Calculated maximum gap near the Fermi level and maximum atomic spin moment for point defects in crystals that contain oxygen

Each of the 7 point defects in crystals that contain oxygen in this table has its maximum gap near the Fermi level and maximum atomic spin moment given, calculated with rSCAN in VASP 6.6.1. Structure relaxation was done separately, with PBE.

| crystal | crystal structure | defect | max. gap near the Fermi level (eV) | max. spin moment of an atom (μB) |
|---|---|---|---|---|
| SiGeO4 | I-4 | In-doped, cell of 30 atoms | 4.1 | 0.17 |
| Mg5ZnO6 | P2/m | 8.33% N | 3.2 | 0.44 |
| ScGaO3 | R3c | Hg-doped, cell of 40 atoms | 2.9 | 0.11 |
| Cs2BiSbO4 | C2 | 6.25% N | 1.7 | 0.35 |
| AlGaO3 | Cm | 16.7% N | 1.6 | 0.60 |
| NiWO4 | P2/c | Cr-doped, cell of 24 atoms | 1.4 | 2.79 |
| HfTiO4 | Cm | 12.5% N | 1.4 | 0.57 |

Crystals with a larger maximum gap near the Fermi level mostly have a smaller maximum atomic spin moment. Hg-doped ScGaO3 and In-doped SiGeO4 are one counterexample. The maximum gap near the Fermi level of In-doped SiGeO4 (4.1 eV) is larger than that of Hg-doped ScGaO3 (2.9 eV), but the maximum atomic spin moment of In-doped SiGeO4 (0.17 μB) is larger than that of Hg-doped ScGaO3 (0.11 μB).